### Calculated surface energy, minimum direct gap and mean nearest-neighbour distance of films with (100) faces

Calculations with PBEsol in VASP provided the surface energy, minimum direct gap and mean nearest-neighbour distance of the 10 films with (100) faces in the table.

| crystal | crystal structure | film | surface energy (J/m²) | minimum direct gap (eV) | mean nearest-neighbour distance (Å) |
|---|---|---|---|---|---|
| CsPbBr3(100) | I4/mcm | 4.1 Å | 0.2 | 1.87 | 3.027 |
| Ba2ZrS4(100) | I4/mmm | 12.3 Å | 0.5 | 1.01 | 2.658 |
| K2MgCl4(100) | I4/mmm | 12.3 Å | 0.2 | 4.73 | 2.633 |
| Zn2HgTe2Se(100) | Imm2 | 4.3 Å | 0.2 | 1.53 | 2.509 |
| Al3In2AsP4(100) | Imm2 | 8.0 Å | 0.8 | 1.31 | 2.392 |
| PbO2(100) | rutile | 7.5 Å | 0.8 | 0.68 | 2.141 |
| Ga2InB2P5(100) | I-4m2 | 3.6 Å | 0.7 | 0.90 | 2.073 |
| ZrO2(100) | P4_2/nmc | 5.4 Å | 1.8 | 2.56 | 2.065 |
| HfO2(100) | I4_1/amd | 6.0 Å | 1.2 | 4.12 | 1.975 |
| MgZnCdO3(100) | Imm2 | 6.7 Å | 1.1 | 1.10 | 1.956 |

With mean nearest-neighbour distance values of 2.073 Å and 2.065 Å, Ga2InB2P5(100) and ZrO2(100) are nearly identical in this respect, yet their surface energy values, 0.7 J/m² and 1.8 J/m², differ clearly. For most pairs of crystals in the table, the one with the larger mean nearest-neighbour distance has the lower surface energy.

Ba2ZrS4(100) and Zn2HgTe2Se(100) do not follow this trend. Ba2ZrS4(100) has the larger mean nearest-neighbour distance (2.658 Å against 2.509 Å), but its surface energy is higher (0.5 J/m² against 0.2 J/m²). ZrO2(100) and MgZnCdO3(100) also depart from the trend. ZrO2(100) has the larger mean nearest-neighbour distance (2.065 Å against 1.956 Å) but the higher surface energy (1.8 J/m² against 1.1 J/m²). Grouping the table by whether the crystals contain oxygen gives a mean surface energy of 1.2 J/m² for those 4 crystals and 0.4 J/m² for the others.